The table lists 9 crystals that contain strontium with their mean nearest-neighbour distance and density, calculated with r2SCAN in VASP. Mean atomic masses are taken from the formulas, not from the calculations.

```
crystal                   mean atomic mass (u)  mean nearest-neighbour distance (Å)  density (g/cm³)
SrCaSn2Se6 (Imm2)                         83.9                               2.7699              5.0
Sr6BiSbN2 (Fm-3m)                         88.4                               2.8220              5.2
SrBiSb (P4/nmm)                          139.5                               2.9939              6.4
SrGeTeO6 (P312)                           42.6                               1.9799              5.2
SrZr2PbO6 (Amm2)                          57.3                               2.1355              6.6
SrGaGe (P-6m2)                            76.7                               2.7808              5.1
SrWO3 (cubic perovskite)                  63.9                               2.1606              8.3
BaSr2Sn4PbO12 (I4/mmm)                    59.3                               2.2039              7.2
SrTaSe2 (P-6m2)                          106.6                               2.7396              6.7
```

SrBiSb has the largest mean nearest-neighbour distance (2.9939 Å) and SrGeTeO6 the smallest mean nearest-neighbour distance (1.9799 Å). The mean nearest-neighbour distance and the mean atomic mass tend to increase together. SrGaGe and SrTaSe2 run against this. SrGaGe has the larger mean nearest-neighbour distance (2.7808 Å against 2.7396 Å), but its mean atomic mass, 76.7 u, is lower than the 106.6 u of SrTaSe2.